For 15 crystals of space group P4/mmm, the density, maximum atomic spin moment and volume per atom were calculated with PBEsol in Quantum ESPRESSO. The values are collected in the following table.

```
crystal    density (g/cm³)  max. spin moment of an atom (μB)  volume per atom (Å³)
AuRh                16.388                              0.23                15.193
Ca2TiVO6             4.157                              0.36                10.983
La2TiCoO6            7.018                              0.43                11.372
CoIr                17.142                              0.98                12.164
SrCoPO2              5.084                              1.05                13.687
Sr2TiCoO6            5.649                              1.22                11.113
Mn2Co5Pt            11.500                              1.74                10.823
Co7Pd6Pt            11.579                              1.98                12.764
GaFe2Au             11.738                              2.47                13.382
MnNi                 8.600                              2.68                10.970
Fe2NiPd              9.547                              2.80                12.036
Mn3Zn4Fe             8.012                              2.81                12.492
FeNi2Pt             12.799                              3.04                11.947
MnFe2Ni9             9.007                              3.12                10.676
Mn2CoAu             11.243                              3.39                13.506
```

Among these crystals, Mn2CoAu has the largest maximum atomic spin moment, at 3.39 μB, and AuRh the smallest, at 0.23 μB. Knowing the maximum atomic spin moment of a crystal in this table gives no clear indication of its volume per atom. Splitting the table by whether the crystals contain oxygen gives a mean maximum atomic spin moment of 0.77 μB for those 4 and 2.29 μB for the rest.